Crystals that contain selenium: effective electron mass and effective hole mass

The following table gives effective electron mass and effective hole mass for each of 18 crystals that contain selenium, as calculated at the rev-vdW-DF2 level in CP2K.

| crystal | structure | electron mass (mₑ) | hole mass (mₑ) |
|---|---|---|---|
| Mo2Te3Se | P3m1 | 0.51 | 1.69 |
| W2Mo2Te7Se | P3m1 | 0.59 | 1.23 |
| WSe2 | P6_3/mmc | 0.51 | 0.87 |
| MoSeS | R3m | 0.64 | 0.84 |
| NbReSe2S2 | Cm | 0.64 | 0.84 |
| Cs2PdPt2Se4 | Fmmm | 0.82 | 0.80 |
| LiZnPSe4 | I-4 | 1.01 | 0.69 |
| HfPtSe2S2 | P2/m | 0.42 | 0.52 |
| LiGaSe2 | I-42d | 0.23 | 0.43 |
| Ca2Bi2Se5 | P-3m1 | 0.18 | 0.32 |
| Zr3Hf2Se3S7 | P3m1 | 0.60 | 0.31 |
| Hf2Se3S | P3m1 | 0.48 | 0.26 |
| HfSe2 | CdI2 type | 0.44 | 0.25 |
| Hf4TeSe6S | P3m1 | 0.50 | 0.25 |
| GeSnSe2 | Pmn2_1 | 0.25 | 0.24 |
| PtSn3Se8 | C2/m | 0.33 | 0.23 |
| ZnIn2Se4 | I-4 | 0.09 | 0.21 |
| Zn3TeSeS | Imm2 | 0.09 | 0.21 |

There is a general tendency for the effective hole mass to be larger in crystals whose effective electron mass is larger. Not every pair follows the rule. For LiZnPSe4 the effective electron mass is 1.01 mₑ and for Mo2Te3Se it is 0.51 mₑ, yet the effective hole mass of LiZnPSe4 (0.69 mₑ) is smaller than that of Mo2Te3Se (1.69 mₑ).